**Crystals that contain sulfur compared by minimum direct gap and effective hole mass**

Each of the 13 crystals that contain sulfur in the table has its minimum direct gap and effective hole mass listed, as calculated with r2SCAN+SOC in the unnamed code.

```
crystal      structure  minimum direct gap (eV)  hole mass (mₑ)
BeCu2SiSeS3         Cm                    1.729            0.59
CaCu2SiSeS3         Cm                    2.087            0.73
Cd3SeS2           Imm2                    1.264            0.31
GaAgSnS4           I-4                    1.945            1.83
LiGaS2           I-42d                    3.620            0.62
TlAgS             Pnma                    0.610            0.93
Zn3SeS2           Imm2                    2.273            0.38
GaAuSnS4           I-4                    1.154            0.53
ZnPbSeS            R3m                    1.535            0.59
NaGaSnS4           I-4                    2.896            0.94
ZnCu2SiSeS3         Cm                    1.435            0.59
LiGaSnS4           I-4                    2.747            0.74
SrWS4           I4_1/a                    1.501            1.48
```

Knowing the minimum direct gap of a crystal in this table tells little about its effective hole mass.